Crystals that contain tungsten: calculated Fermi velocity and density of states near the Fermi level

The table gives the Fermi velocity and density of states near the Fermi level calculated for 12 crystals that contain tungsten. The calculations were performed with Elk at the WC level. The atomic positions and cell parameters had been optimized with PBEsol before these calculations were performed. The mean atomic mass in the table is not a result of the calculations but follows directly from the chemical formula.

```
crystal,structure,mean Fermi velocity (×10⁵ m/s),mean atomic mass (u),DOS within 0.2 eV of the Fermi level (states/eV per atom)
TiWN2,P-6m2,2.39,64.93,0.2
WC,wurtzite,3.65,97.93,0.2
HfWC2,R-3m,6.15,96.59,0.3
WP,NiAs type,6.87,107.41,0.4
WP,WC type,6.89,107.41,0.4
TaW2,I4/mmm,8.13,182.88,0.4
W2C,CdI2 type,6.90,126.56,0.5
WMo,Imma,7.13,139.90,0.5
NbW,CsCl type,8.51,138.37,0.6
WP,wurtzite,4.74,107.41,0.6
WP,rock salt,5.23,107.41,1.1
WP,zinc blende,3.37,107.41,1.4
```

On the whole, crystals with a higher mean atomic mass are found to have a higher Fermi velocity. This tendency does not hold for WP (zinc blende) and HfWC2. Although WP (zinc blende) has the higher mean atomic mass of the two (107.41 u against 96.59 u), its Fermi velocity, 3.37 ×10⁵ m/s, is lower than that of HfWC2, 6.15 ×10⁵ m/s. The lowest Fermi velocity is obtained for TiWN2, with 2.39 ×10⁵ m/s, and the highest for NbW, with 8.51 ×10⁵ m/s. A similar mean atomic mass does not imply a similar Fermi velocity, as shown by WC (97.93 u, 3.65 ×10⁵ m/s) and HfWC2 (96.59 u, 6.15 ×10⁵ m/s).